The table covers 12 crystals of space group P3m1 that contain nitrogen. Their minimum optical phonon frequency and elastic constant C12 were not measured but calculated, using PBEsol as implemented in the unnamed plane-wave code. The column of mean atomic mass was derived from the chemical formula alone and was not calculated.

```
crystal        mean atomic mass (u)  min. optical phonon at Γ (cm⁻¹)  C12 (GPa)
ScAl5N6                          22                             86.0      124.9
MgGePN                           35                            136.3       53.3
Ti2MoCN2                         39                            142.5      158.3
MgGeAsN                          46                            123.6       47.1
Y3ScGa4In4N12                    51                             85.1      157.3
Nb2Mo2CN3                        54                            139.6      207.1
ZrCdN2                           58                             72.2      114.6
MgGeSbN                          58                            100.9       36.7
Ta2VCN2                          75                            121.6      202.2
MgGeBiN                          80                             83.7       14.1
HfNbW2N4                         87                             62.8      231.9
Ta3MoN2                         111                             57.3      145.1
```

The minimum optical phonon frequency ranged from 57.3 cm⁻¹ for Ta3MoN2 to 142.5 cm⁻¹ for Ti2MoCN2. In most pairs of crystals, the one with the higher mean atomic mass had the lower minimum optical phonon frequency.

An example that did not follow was Nb2Mo2CN3 against ScAl5N6. The mean atomic mass was 54 u for Nb2Mo2CN3 and 22 u for ScAl5N6, yet the minimum optical phonon frequency of Nb2Mo2CN3 (139.6 cm⁻¹) was higher than that of ScAl5N6 (86.0 cm⁻¹). Averaged over the 3 crystals that contain carbon, the minimum optical phonon frequency was 134.6 cm⁻¹. For the remaining crystals the mean was 89.8 cm⁻¹. The series MgGePN 136.3 cm⁻¹, MgGeAsN 123.6 cm⁻¹, MgGeSbN 100.9 cm⁻¹, MgGeBiN 83.7 cm⁻¹ differed in only one element, taken from successive rows of one group, and its minimum optical phonon frequency decreased step by step.